The numbers below are calculated, not measured: elastic constant C11, Debye temperature, volume per atom and band gap for 8 crystals of space group R-3m, obtained with PBEsol in VASP.

```
crystal  C11 (GPa)  elastic Debye temperature (K)  volume per atom (Å³)  band gap (eV)
CrB3        575.48                           1043                  7.77            0.0
NaNbN2      413.34                            640                 11.77            1.0
Ta2Mo3      391.79                            368                 16.18            0.0
KScO2       230.76                            603                 13.50            3.6
Ni2SeS      208.29                            354                 13.58            0.0
LiCu3O2     109.81                            190                 12.44            1.2
AgAu3O2      99.77                            122                 17.21            0.8
NaAgBr2      48.28                            171                 24.41            2.0
```

In this set, CrB3 has the highest Debye temperature, 1043 K, and AgAu3O2 the lowest, 122 K. There is a general tendency for the Debye temperature to be higher when the elastic constant C11 is higher, but it is a tendency, not a strict rule. Ta2Mo3 and KScO2 go against the trend. The elastic constant C11 is higher for Ta2Mo3 (391.79 GPa versus 230.76 GPa), but the Debye temperature of Ta2Mo3 (368 K) is lower than that of KScO2 (603 K).